**Computed density and elastic constant C11 of selected crystals that contain zinc**

The following table summarises density and elastic constant C11 for 14 crystals that contain zinc. The values were computed in LAMMPS at the Stillinger-Weber level.

| crystal | density (g/cm³) | C11 (GPa) |
|---|---|---|
| Zn2CdHgTe4 (I-4) | 6.39 | 67 |
| Zn5HgTe5Se (P3m1) | 6.12 | 77 |
| Zn4HgTe5 (R3m) | 6.22 | 79 |
| ZnCdHg2Te2S2 (P3m1) | 6.70 | 82 |
| ZnCdSe2 (I-42d) | 5.55 | 92 |
| Zn3Cd2HgSe6 (P3m1) | 6.03 | 108 |
| Zn2Hg3Se2S3 (R3m) | 6.76 | 111 |
| ZnHg4S5 (R3m) | 7.13 | 115 |
| Zn6TeS5 (P31m) | 4.41 | 118 |
| Zn3CdSe2S2 (P3m1) | 4.90 | 118 |
| Zn5Te3Se2 (R3m) | 5.51 | 123 |
| Zn6TeSe4S (P3m1) | 5.13 | 140 |
| Zn5Te3S2 (R3m) | 5.14 | 161 |
| Zn4TeSeS2 (R3m) | 4.82 | 170 |

A higher elastic constant C11 mostly goes with a lower density. An exception is seen for ZnHg4S5 and Zn5HgTe5Se: ZnHg4S5 has the higher elastic constant C11 of the two (115 GPa against 77 GPa), yet its density is higher (7.13 g/cm³ against 6.12 g/cm³). At the ends of the range of the density stand ZnHg4S5 (7.13 g/cm³) and Zn6TeS5 (4.41 g/cm³).